## Results for crystals that contain tantalum: mean nearest-neighbour distance, formation energy and density

Below are calculated values of the mean nearest-neighbour distance, formation energy and density for 14 crystals that contain tantalum. The method is r2SCAN, and the program is the unnamed code. The mean atomic mass in the table was not calculated. It is taken from the formula.

```
crystal    structure  mean nearest-neighbour distance (Å)  formation energy (eV/atom)  density (g/cm³)  mean atomic mass (u)
TaNbMoP3        P3m1                               2.4983                       −0.92            8.325                    77
ZrTa3C4         R-3m                               2.2458                       −0.85           12.277                    85
Zr3TaC4         Cmmm                               2.2951                       −1.02            8.350                    63
TaSn2         I4/mcm                               2.8962                        0.04           10.390                   139
Ta2AlRu3      P4/mmm                               2.6757                       −0.61           12.837                   115
TaW2MoCN3       P3m1                               2.1644                       −0.51           14.016                    87
Ta3Al          Pm-3n                               2.6667                       −0.15           13.611                   142
TiTa           P-3m1                               2.8802                        0.16           10.636                   114
TaNbVC3         C2/m                               2.1387                       −0.64            9.532                    60
TaNb3O8         Cmmm                               1.9960                       −2.78            6.886                    49
TaNbPd2         Pmma                               2.6962                       −0.34           12.265                   122
Ta2NbVN4        Pmm2                               2.1716                       −1.30           11.332                    70
ZrTaC2           P-6                               2.1622                       −0.15            9.099                    74
TiTaWC         P-6m2                               2.3202                       −0.30           12.498                   106
```

The mean nearest-neighbour distance is largest for TaSn2, with 2.8962 Å. It is smallest for TaNb3O8, with 1.9960 Å. The mean nearest-neighbour distance and the mean atomic mass tend to rise together. Where the mean nearest-neighbour distance is larger, the mean atomic mass is mostly higher too.

Compare Zr3TaC4 with TaW2MoCN3. The mean nearest-neighbour distance is larger for Zr3TaC4 (2.2951 Å) than for TaW2MoCN3 (2.1644 Å). Still, the mean atomic mass of Zr3TaC4 is lower, at 63 u against 87 u. TiTa and Ta3Al also depart from the trend. With 2.8802 Å, TiTa has a larger mean nearest-neighbour distance than Ta3Al, which has 2.6667 Å. The mean atomic mass of TiTa (114 u) is still lower than the mean atomic mass of Ta3Al (142 u). Compare Zr3TaC4 with TiTaWC. Their values of mean nearest-neighbour distance are close, at 2.2951 Å and 2.3202 Å. Their values of mean atomic mass are not: 63 u and 106 u.